## Distance to the site's neighbours, substitution energy and gap between filled and empty levels in a set of lead-doped crystals that contain sulfur

Below you'll find distance to the site's neighbours, substitution energy and gap between filled and empty levels of 14 lead-doped crystals that contain sulfur, as calculated with r2SCAN in VASP.

| crystal | crystal structure | defect | mean distance to neighbours (Å) | substitution energy (eV) | gap between filled and empty levels (eV) |
|---|---|---|---|---|---|
| Sr2GeS4 | P2_1/m | Pb-doped, cell of 28 atoms | 3.04 | 3.8 | 2.545 |
| SnSbPS6 | R3 | Pb-doped, cell of 36 atoms | 2.88 | -0.4 | 0.000 |
| HgS | zinc blende | Pb-doped, cell of 32 atoms | 2.81 | -0.3 | 0.441 |
| Ga2TeS2 | I4_1md | Pb-doped, cell of 30 atoms | 2.80 | 1.7 | 0.365 |
| MgSc2S4 | spinel | Pb-doped, cell of 28 atoms | 2.77 | 5.2 | 0.000 |
| CoCu2SnS4 | I-42m | Pb-doped, cell of 32 atoms | 2.74 | 1.7 | 0.000 |
| ScCuTeS | Pmm2 | Pb-doped, cell of 32 atoms | 2.69 | 4.2 | 0.000 |
| SnS2 | I4_1/amd | Pb-doped, cell of 24 atoms | 2.67 | 1.3 | 0.733 |
| MnGa2S4 | I-4 | Pb-doped, cell of 35 atoms | 2.67 | 1.9 | 0.610 |
| AlAgS2 | I-42d | Pb-doped, cell of 32 atoms | 2.66 | 3.2 | 0.154 |
| AlCuS2 | I-42d | Pb-doped, cell of 32 atoms | 2.65 | 3.3 | 0.000 |
| Cu2HgSnS4 | I-42m | Pb-doped, cell of 32 atoms | 2.58 | 0.8 | 0.000 |
| ZnAg2SnS4 | I-4 | Pb-doped, cell of 32 atoms | 2.53 | 1.0 | 0.516 |
| Sr2SnS4 | Ama2 | Pb-doped, cell of 28 atoms | 2.50 | 1.2 | 2.135 |

The 4 crystals that contain copper have a mean gap between filled and empty levels of 0.000 eV, the others one of 0.750 eV. In this table, substitution energy and gap between filled and empty levels don't appear to be related in any clear way.